## Band gaps: crystals that contain oxygen

This table holds calculated band gaps for 6 crystals that contain oxygen. The method is PBE+D3, and the program is PySCF. The geometries come from an earlier relaxation with PBEsol, not from the method used for the values. The mean atomic mass is read off the formula. It is not an output of the calculations.

```
crystal  structure  mean atomic mass (u)  band gap (eV)
KIO3           R3m                    43          1.688
SiO2        P6_222                    20          6.828
SiO2      P4_12_12                    20          6.925
GeO2        rutile                    35          1.476
SiO2        P3_221                    20          6.911
SnO2        rutile                    50          0.786
```

Crystals with a higher mean atomic mass mostly have a smaller band gap. GeO2 and KIO3 are one counterexample. The mean atomic mass of KIO3 (43 u) is higher than that of GeO2 (35 u), but the band gap of KIO3 (1.688 eV) is larger than that of GeO2 (1.476 eV). The band gap ranges from 0.786 eV for SnO2 up to 6.925 eV for SiO2 (P4_12_12). The 3 crystals that contain silicon have a mean band gap of 6.888 eV. The others average 1.317 eV.